Volume per atom and density in crystals of three elements from calculations

I calculated the volume per atom and density of 8 crystals of three elements with GFN1-xTB. The program used was tblite. The results are collected in the table. The mean atomic mass depends only on the chemical formula. It is therefore not a calculated property.

```
crystal	structure	mean atomic mass (u)	volume per atom (Å³)	density (g/cm³)
Pt4Se3S	Pm-3m	131.2	18.3	11.9
LiAg3I4	P-43m	104.8	34.5	5.0
In7AsP6	R3m	76.0	26.8	4.7
Al3Ga4As7	R3m	63.2	23.0	4.6
Co8Si7Ge	R3	46.3	11.6	6.7
Si5SnC6	Cm	27.6	11.5	4.0
TiSi5C6	R3	21.7	11.4	3.2
B3P2N	Imm2	18.1	9.7	3.1
```

Crystals with a higher density tend to have a higher mean atomic mass as well. This is a general trend and not a strict rule. The trend does not hold for Co8Si7Ge and In7AsP6. Co8Si7Ge has a density of 6.7 g/cm³, while In7AsP6 has 4.7 g/cm³. However, Co8Si7Ge has a mean atomic mass of 46.3 u, which is lower than the 76.0 u of In7AsP6. Heavier atoms would make In7AsP6 denser. Its atoms, however, take up more room than those of Co8Si7Ge. The volumes per atom are 26.8 Å³ and 11.6 Å³. Because density is mean atomic mass divided by volume per atom, In7AsP6 ends up less dense. The table spans values of the density from 3.1 g/cm³ to 11.9 g/cm³. The top value is found for Pt4Se3S. The bottom value is found for B3P2N.